# Band gaps of crystals of space group I4_1md

Let's look at 15 crystals of space group I4_1md. We use GPAW 26.7.0 with LDA to calculate their band gaps, and the table sums them up. The geometry comes from another method: we relax each crystal structure with r2SCAN before computing anything else. The mean atomic mass in the table doesn't come from the calculations. We get it straight from the formula.

```
crystal  band gap (eV)  mean atomic mass (u)
TaP               0.00                 106.0
YRhAs             0.00                  88.9
TaAlSe4           0.00                  87.3
In2TeS2           1.34                  84.3
Ga2TeS2           1.96                  66.2
NbP               0.00                  61.9
MoPbO4            1.03                  61.2
TaAlS4            0.00                  56.0
NbN               0.27                  53.5
TiMoN             0.00                  52.6
SiPbO4            0.67                  49.9
Al2TeS2           2.58                  49.1
TaAlO4            2.48                  45.3
HfSiO4            3.15                  45.1
SiCO4             5.02                  17.3
```

Mean atomic mass and band gap tend to pull in opposite directions here: a higher mean atomic mass usually comes with a smaller band gap. In2TeS2 breaks this: its mean atomic mass is 84.3 u against 52.6 u for TiMoN, so it has the higher mean atomic mass, yet its band gap of 1.34 eV is larger than the 0.00 eV of TiMoN.